Table of density, density of states near the Fermi level, formation energy and volume per atom for crystals of space group P2/m

Calculated quantities: density, density of states near the Fermi level, formation energy and volume per atom. Set: 15 crystals of space group P2/m. Method: PBEsol. Program: VASP 6.6.1.

| crystal | density (g/cm³) | DOS within 0.2 eV of the Fermi level (states/eV per atom) | formation energy (eV/atom) | volume per atom (Å³) |
|---|---|---|---|---|
| Ta3Nb | 14.96 | 1.320 | 0.00 | 17.6 |
| MnFe3 | 8.61 | 1.081 | 0.05 | 10.7 |
| Ta3Mo | 15.59 | 1.041 | −0.06 | 17.0 |
| Al3Cu2Ru5 | 9.19 | 1.036 | −0.18 | 12.9 |
| FeCo3 | 9.12 | 1.032 | 0.03 | 10.6 |
| Ta3Ag | 15.53 | 0.880 | 0.22 | 17.4 |
| Cu2PdPtO4 | 9.36 | 0.750 | −0.52 | 10.9 |
| NiSbTe4 | 7.37 | 0.587 | −0.11 | 25.9 |
| Ti5Si3Ge2 | 5.35 | 0.561 | −0.56 | 14.6 |
| MgReS4 | 5.40 | 0.519 | −0.55 | 17.4 |
| Al2NiCu | 5.78 | 0.359 | −0.27 | 12.7 |
| Al6Cu2Rh | 4.47 | 0.318 | −0.26 | 16.2 |
| Al3Cu2Ag | 6.15 | 0.315 | −0.10 | 14.2 |
| BaCaSi4 | 3.49 | 0.230 | −0.39 | 23.0 |
| MnWB8 | 6.88 | 0.154 | −0.22 | 7.8 |

The largest value of formation energy is found for Ta3Ag, the smallest for Ti5Si3Ge2. The two values are 0.22 eV/atom and −0.56 eV/atom. On the whole, density follows formation energy. Entries with a higher formation energy mostly show a higher density.

Compare Al3Cu2Ag (formation energy −0.10 eV/atom, density 6.15 g/cm³) with Cu2PdPtO4 (formation energy −0.52 eV/atom, density 9.36 g/cm³). Here the crystal with the higher formation energy has the lower density. Splitting the table into the 3 crystals that contain tantalum and the remainder gives mean formation energies of 0.05 eV/atom and −0.26 eV/atom, respectively.